## Comparison of crystals of space group Amm2 by density, minimum direct gap and mean nearest-neighbour distance

Runs with PBE in VASP give the density, minimum direct gap and mean nearest-neighbour distance of 12 crystals of space group Amm2 shown below. The atomic mass column needs no calculation. Each value derives from the formula. These calculations do not show whether all of these crystals can be made. Some exist only on paper.

```
crystal	density (g/cm³)	mean atomic mass (u)	minimum direct gap (eV)	mean nearest-neighbour distance (Å)
CaZn3Te4	4.45	93.3	1.084	2.72
Ba2TaBiO6	7.19	76.1	1.115	2.17
Zn3CdSeS3	4.47	60.5	0.999	2.41
ZrHf2SnO8	8.35	57.9	3.027	2.05
KScHf2O6	6.37	53.7	3.608	2.10
KNa2Se3	2.99	53.7	0.930	2.79
Zr2HfSnO8	7.24	50.6	2.812	2.06
RbLaZr2O6	5.69	50.3	3.528	2.20
Zr3TiS8	3.96	48.2	0.539	2.51
Sr2NbInO6	5.52	47.9	3.128	2.10
Ca2HfSnO6	5.67	47.3	3.068	2.11
Be3HgO4	5.98	36.5	1.222	1.67
```

At the top in mean nearest-neighbour distance stands KNa2Se3 with 2.79 Å, at the bottom Be3HgO4 with 1.67 Å. Sorting by density roughly reverses the order by mean nearest-neighbour distance: the higher the density, the smaller the mean nearest-neighbour distance, on the whole. Not every pair follows the rule. The density of Ba2TaBiO6 is higher than that of Sr2NbInO6, 7.19 g/cm³ against 5.52 g/cm³, yet its mean nearest-neighbour distance, 2.17 Å, is larger than that of Sr2NbInO6, 2.10 Å. A further exception involves Zr2HfSnO8 and Be3HgO4. Of the two, Zr2HfSnO8 has the higher density (7.24 g/cm³ versus 5.98 g/cm³) and yet the larger mean nearest-neighbour distance (2.06 Å versus 1.67 Å).